Below are the defect formation energy, maximum shift of a host atom and outward shift of the neighbours of 12 indium vacancies. None of these values is measured: each was calculated with PET-OMAD-S, using UPET 0.3.1.

<table>
<tr><th>crystal</th><th>crystal structure</th><th>defect</th><th>defect formation energy (eV)</th><th>max. shift of a host atom (Å)</th><th>mean outward shift of neighbours (Å)</th></tr>
<tr><td>In3Sb2As</td><td>P3m1</td><td>In vacancy (next to 4 Sb), cell of 23 atoms</td><td>2.119</td><td>0.572</td><td>-0.520</td></tr>
<tr><td>AlIn2Sb3</td><td>I-4m2</td><td>In vacancy, cell of 29 atoms</td><td>2.129</td><td>0.588</td><td>-0.520</td></tr>
<tr><td>In2SbAs</td><td>P-4m2</td><td>In vacancy, cell of 31 atoms</td><td>2.293</td><td>0.639</td><td>-0.464</td></tr>
<tr><td>Al2InSb3</td><td>Cm</td><td>In vacancy (site 1 of 2), cell of 23 atoms</td><td>2.364</td><td>0.407</td><td>-0.317</td></tr>
<tr><td>AlIn5P6</td><td>Cm</td><td>In vacancy (site 2 of 5), cell of 23 atoms</td><td>4.219</td><td>0.289</td><td>-0.148</td></tr>
<tr><td>Nb3In</td><td>Pm-3n</td><td>In vacancy, cell of 31 atoms</td><td>3.090</td><td>0.076</td><td>-0.076</td></tr>
<tr><td>RbIn2Au4</td><td>I4/mcm</td><td>In vacancy, cell of 27 atoms</td><td>1.626</td><td>0.087</td><td>-0.016</td></tr>
<tr><td>LaInPt4</td><td>I-4m2</td><td>In vacancy, +1% biaxial strain in the (001) plane, cell of 23 atoms</td><td>0.938</td><td>0.246</td><td>-0.014</td></tr>
<tr><td>Ga2InAu2</td><td>P6_3/mmc</td><td>In vacancy, cell of 29 atoms</td><td>1.534</td><td>0.102</td><td>0.009</td></tr>
<tr><td>TaNbIn2N4</td><td>P-6m2</td><td>In vacancy, cell of 31 atoms</td><td>-1.108</td><td>0.107</td><td>0.106</td></tr>
<tr><td>InN</td><td>rock salt</td><td>In vacancy, cell of 31 atoms</td><td>4.072</td><td>0.164</td><td>0.164</td></tr>
<tr><td>InTlS2</td><td>R-3m</td><td>In vacancy, cell of 27 atoms</td><td>4.162</td><td>0.210</td><td>0.206</td></tr>
</table>

The defect formation energy ranges from -1.108 eV for the In vacancy in TaNbIn2N4 to 4.219 eV for the In vacancy in AlIn5P6. In this table there is no clear relation between the defect formation energy and the maximum shift of a host atom.

The defect energies are for neutral defects, with atoms exchanged with the pure elements.